Electron affinity, minimum direct gap and ionisation energy for films with (11-20) faces

15 films with (11-20) faces, electron affinity, minimum direct gap and ionisation energy. All values calculated with r2SCAN+rVV10 in VASP. The calculations use structures relaxed earlier with PBE.

```json
[
  {"crystal": "Mg2BeCd2Te5(11-20)", "crystal structure": "R3m", "film": "4.5 Å", "electron affinity (eV)": 3.149, "minimum direct gap (eV)": 2.88, "ionisation energy (eV)": 6.024},
  {"crystal": "Zn4TeSe2S(11-20)", "crystal structure": "P3m1", "film": "8.2 Å", "electron affinity (eV)": 3.540, "minimum direct gap (eV)": 2.31, "ionisation energy (eV)": 5.849},
  {"crystal": "AlGaAsN(11-20)", "crystal structure": "R3m", "film": "7.1 Å", "electron affinity (eV)": 4.035, "minimum direct gap (eV)": 1.07, "ionisation energy (eV)": 5.091},
  {"crystal": "AlGa2N3(11-20)", "crystal structure": "P3m1", "film": "9.5 Å", "electron affinity (eV)": 3.852, "minimum direct gap (eV)": 2.15, "ionisation energy (eV)": 5.948},
  {"crystal": "Ca3Se2S(11-20)", "crystal structure": "P-6m2", "film": "10.2 Å", "electron affinity (eV)": 2.326, "minimum direct gap (eV)": 2.67, "ionisation energy (eV)": 4.854},
  {"crystal": "GaP(11-20)", "crystal structure": "–", "film": "8 Å, P at the surface", "electron affinity (eV)": 3.818, "minimum direct gap (eV)": 2.19, "ionisation energy (eV)": 5.812},
  {"crystal": "GaAlSb2(11-20)", "crystal structure": "P3m1", "film": "11.0 Å", "electron affinity (eV)": 3.926, "minimum direct gap (eV)": 1.28, "ionisation energy (eV)": 5.073},
  {"crystal": "Al4InAs2P3(11-20)", "crystal structure": "R3m", "film": "4.0 Å", "electron affinity (eV)": 3.659, "minimum direct gap (eV)": 2.49, "ionisation energy (eV)": 6.022},
  {"crystal": "CsBiF6(11-20)", "crystal structure": "R-3", "film": "12.4 Å", "electron affinity (eV)": 6.700, "minimum direct gap (eV)": 3.33, "ionisation energy (eV)": 10.026},
  {"crystal": "MgZnTe2(11-20)", "crystal structure": "P3m1", "film": "4.5 Å", "electron affinity (eV)": 2.859, "minimum direct gap (eV)": 3.21, "ionisation energy (eV)": 6.072},
  {"crystal": "Bi(11-20)", "crystal structure": "R-3m", "film": "6.9 Å", "electron affinity (eV)": 4.349, "minimum direct gap (eV)": 0.51, "ionisation energy (eV)": 4.656},
  {"crystal": "SnPbSeS(11-20)", "crystal structure": "R3m", "film": "4.3 Å", "electron affinity (eV)": 3.309, "minimum direct gap (eV)": 1.74, "ionisation energy (eV)": 4.927},
  {"crystal": "GaAlN2(11-20)", "crystal structure": "P3m1", "film": "4.8 Å", "electron affinity (eV)": 3.826, "minimum direct gap (eV)": 1.86, "ionisation energy (eV)": 5.688},
  {"crystal": "Ga2SbP(11-20)", "crystal structure": "–", "film": "8 Å, Sb at the surface", "electron affinity (eV)": 3.737, "minimum direct gap (eV)": 1.63, "ionisation energy (eV)": 5.217},
  {"crystal": "MgZrN2(11-20)", "crystal structure": "R-3m", "film": "4.8 Å", "electron affinity (eV)": 3.393, "minimum direct gap (eV)": 0.27, "ionisation energy (eV)": 3.554}
]
```

As a tendency, ionisation energy is higher in crystals whose minimum direct gap is larger. Compare Ca3Se2S(11-20) and GaAlN2(11-20): minimum direct gap 2.67 eV against 1.86 eV, ionisation energy 4.854 eV against 5.688 eV. Here the larger minimum direct gap comes with an ionisation energy that is lower. Of the crystals listed, 3 contain tellurium. Their mean minimum direct gap is 2.80 eV, against 1.77 eV for the others.